**Crystals that contain selenium: refractive index, transverse speed of sound and longitudinal speed of sound**

For 16 crystals that contain selenium the refractive index, transverse speed of sound and longitudinal speed of sound were computed with PBEsol, using VASP, and the results are listed below.

| crystal | structure | long-wavelength refractive index | transverse speed of sound (km/s) | longitudinal speed of sound (km/s) |
|---|---|---|---|---|
| Li3NbTe3Se | R3m | 2.12 | 1.0 | 1.930 |
| Li3TaSe3S | R3m | 1.84 | 1.3 | 2.324 |
| HgAl2Se4 | I-4 | 2.73 | 1.9 | 3.450 |
| Zn3PbSe2S2 | Cmm2 | 2.89 | 1.6 | 3.452 |
| Mg2TeSe | P-4m2 | 2.29 | 1.9 | 4.061 |
| Mg3Zn3TeSe5 | P31m | 2.49 | 2.0 | 4.208 |
| MgZn5Se6 | Pmm2 | 2.63 | 2.3 | 4.410 |
| Zn4Se3S | P-43m | 2.67 | 2.4 | 4.593 |
| Zn3CdSeS3 | Pm | 2.53 | 2.4 | 4.735 |
| Mg2CdSeS2 | Cmc2_1 | 2.23 | 2.2 | 4.740 |
| Mg2ZnCdSeS3 | Amm2 | 2.31 | 2.3 | 4.856 |
| Na8SeO3 | Pm-3m | 1.91 | 2.9 | 5.090 |
| CuBSe2 | I-42d | 3.15 | 3.0 | 5.424 |
| Li4SeS | R-3m | 2.05 | 3.6 | 5.766 |
| Ca2SeO | P4/mmm | 2.28 | 3.6 | 5.964 |
| Be2SeS | I-42d | 2.41 | 4.2 | 6.950 |

At the top end of the refractive index column sits CuBSe2 with 3.15. At the bottom end sits Li3TaSe3S with 1.84. Comparing the longitudinal speed of sound with the refractive index across the table, no obvious trend shows up. Among the crystals, 3 contain lithium. Their average refractive index is 2.00, against 2.50 for the rest of the table.